Data brief on cadmium-doped crystals that contain sulfur: maximum gap near the Fermi level, change in volume per atom and distance to the site's neighbours

Below are the maximum gap near the Fermi level, change in volume per atom and distance to the site's neighbours of 9 cadmium-doped crystals that contain sulfur, each calculated with r2SCAN using VASP 6.6.1.

```
crystal   crystal structure                      defect  max. gap near the Fermi level (eV)  change in volume (%)  mean distance to neighbours (Å)
TlS                  I4/mcm  Cd-doped, cell of 32 atoms                                0.67                  -2.7                           2.5903
Ag3SO4F               P-43m  Cd-doped, cell of 36 atoms                                0.97                   0.8                           2.3322
NaLuS2                 R-3m  Cd-doped, cell of 28 atoms                                2.49                  -0.2                           2.8468
NaYS2                  R-3m  Cd-doped, cell of 28 atoms                                2.64                  -0.8                           2.8384
ZnS                wurtzite  Cd-doped, cell of 36 atoms                                2.69                   1.5                           2.5048
Mg3Zn5S8                 Pm  Cd-doped, cell of 32 atoms                                2.87                   1.7                           2.5154
ZnGa2S4                 I-4  Cd-doped, cell of 35 atoms                                2.89                   1.8                           2.5223
Na2SO4                 Fddd  Cd-doped, cell of 28 atoms                                3.05                   3.7                           2.6087
Li2S           antifluorite  Cd-doped, cell of 48 atoms                                3.08                   2.9                           2.7208
```

Of all entries, Cd-doped NaLuS2 shows the largest distance to the site's neighbours, 2.8468 Å. At the other end is Cd-doped Ag3SO4F, with 2.3322 Å. Across this table, knowing the maximum gap near the Fermi level says little about the distance to the site's neighbours. The 3 crystals that contain sodium have a mean distance to the site's neighbours of 2.7646 Å. The others average 2.5310 Å.